## Calculated density and mean nearest-neighbour distance of crystals of three elements

The following table gathers 15 crystals of three elements, together with their density and mean nearest-neighbour distance as calculated at the PBE level in CP2K. The column with the mean atomic mass is derived from the formula and does not come from the calculations.

```
crystal	structure	mean atomic mass (u)	density (g/cm³)	mean nearest-neighbour distance (Å)
Al2GaPt2	P3m1	103	10.37	2.55
SrPbO3	Cmcm	69	7.39	2.30
Nb4V2C3	P-3m1	57	7.17	2.13
Zr3Hf2Se10	C2/m	95	7.02	2.70
InAgO2	R-3m	64	6.78	2.14
HgCdSe2	R3m	118	6.43	2.70
CeRu4P12	Im-3	54	5.71	2.37
GaBSb2	P-4m2	81	5.59	2.45
SiGe3O8	P2/m	31	5.50	1.86
Zr5Al2C3	R-3m	55	5.42	2.45
In4SbAs3	P3m1	101	5.29	2.71
Al2BiSb	R3m	96	5.03	2.72
Zr3HfS8	P-42m	59	4.72	2.54
MgCdTe2	P3m1	98	4.55	2.85
Mn2TeSe	R3m	79	4.44	2.63
```

As a rule, though not without exceptions, the crystals whose mean nearest-neighbour distance is larger are also those whose mean atomic mass is higher. Not every pair follows the trend. Compare Zr5Al2C3 and InAgO2: the mean nearest-neighbour distance is 2.45 Å for Zr5Al2C3 and 2.14 Å for InAgO2, while the mean atomic mass is 55 u and 64 u, so here the mean atomic mass is lower for the crystal whose mean nearest-neighbour distance is larger. Compare also Al2BiSb with Al2GaPt2. Although Al2BiSb has the larger mean nearest-neighbour distance, 2.72 Å as opposed to 2.55 Å, the mean atomic mass of Al2BiSb is lower: 96 u against 103 u for Al2GaPt2. The mean nearest-neighbour distance ranges from 1.86 Å for SiGe3O8 up to 2.85 Å for MgCdTe2. In mean nearest-neighbour distance, Al2GaPt2 and Zr3HfS8 hardly differ (2.55 Å against 2.54 Å). In mean atomic mass, however, they do: 103 u for Al2GaPt2, 59 u for Zr3HfS8.